### Films with (10-10) faces: electron affinity, band gap and ionisation energy

The table lists the electron affinity, band gap and ionisation energy of 6 films with (10-10) faces, calculated with PBE in Quantum ESPRESSO.

| crystal | crystal structure | film | electron affinity (eV) | band gap (eV) | ionisation energy (eV) |
|---|---|---|---|---|---|
| Y2Sc4Al3N9(10-10) | – | 8 Å, Y at the surface | 2.639 | 0.4 | 3.072 |
| TiSiC2(10-10) | P6_3mc | 11.1 Å | 2.963 | 0.3 | 3.214 |
| SiGe(10-10) | wurtzite | 6.8 Å, H-capped | 3.515 | 1.1 | 4.587 |
| Si(10-10) | P6_3/mmc | 10.0 Å, H-capped | 3.760 | 0.8 | 4.593 |
| ZnS(10-10) | – | 13 Å, S at the surface | 3.834 | 2.2 | 6.025 |
| InSb(10-10) | wurtzite | 12.2 Å | 4.069 | 0.5 | 4.550 |

In general, the ionisation energy is higher where the band gap is larger, although the trend is not strict. Y2Sc4Al3N9(10-10) and TiSiC2(10-10) run against this tendency. The band gap of Y2Sc4Al3N9(10-10) is larger (0.4 eV against 0.3 eV), yet its ionisation energy is lower (3.072 eV against 3.214 eV). Among the crystals listed, ZnS(10-10) has the largest band gap (2.2 eV) and TiSiC2(10-10) the smallest (0.3 eV).